The table below lists the maximum zone-centre phonon frequency without LO shift and elastic constant C12 of 15 crystals of three elements, calculated with PET-OMAD-S in UPET.

| crystal | max. phonon at Γ, no LO shift (cm⁻¹) | C12 (GPa) |
|---|---|---|
| CaZn2As2 (P-3m1) | 215.64 | 38.0 |
| BeSnAs2 (I-42d) | 528.10 | 47.2 |
| Zn2AsH (P4/mmm) | 644.89 | 80.3 |
| LuRh3B (Pm-3m) | 517.66 | 116.8 |
| HfV4Si3 (I4/mcm) | 485.38 | 94.1 |
| ZnHgS2 (P3m1) | 323.96 | 50.0 |
| Al2CuRh (Heusler) | 307.05 | 147.3 |
| SiSn3S8 (R-3m) | 400.71 | 23.3 |
| Sc2CdSe4 (I-4) | 286.17 | 17.9 |
| Al2Ru3Mo3 (R32) | 349.97 | 171.0 |
| ZnSiSb2 (P3m1) | 355.01 | 53.1 |
| AlPSe4 (I-4) | 418.88 | 2.1 |
| InAlN2 (I-42d) | 686.65 | 136.6 |
| Ga5InAs6 (P3m1) | 262.00 | 43.8 |
| InAgAu2 (P3m1) | 167.18 | 90.3 |

Between elastic constant C12 and maximum zone-centre phonon frequency without LO shift, the table shows no evident trend. Among these crystals, the highest maximum zone-centre phonon frequency without LO shift belongs to InAlN2, at 686.65 cm⁻¹, and the lowest to InAgAu2, at 167.18 cm⁻¹.